## Table: effective electron mass and band gap of crystals that contain oxygen

Below are effective electron mass and band gap of 8 crystals that contain oxygen. All values come from LDA calculations run in GPAW. Geometries come from an earlier relaxation with PBEsol. Band gaps from LDA are usually smaller than measured ones.

| crystal | structure | electron mass (mₑ) | band gap (eV) |
|---|---|---|---|
| HfGeO4 | P2/c | 0.567 | 3.49 |
| Zn2GeO3 | P6_3mc | 0.280 | 0.82 |
| Ca3Ta4SnO14 | R-3m | 0.747 | 1.27 |
| ScAl2InO6 | P-3m1 | 0.444 | 2.91 |
| CdTiO3 | R-3 | 1.984 | 2.91 |
| ScAgO2 | P6_3/mmc | 0.595 | 2.23 |
| Ti2N2O | Cmc2_1 | 0.915 | 2.08 |
| KScO2 | I4_1/amd | 0.785 | 2.53 |

The band gap ranges from 0.82 eV for Zn2GeO3 to 3.49 eV for HfGeO4. Across these entries the effective electron mass and the band gap vary without a clear pattern between them.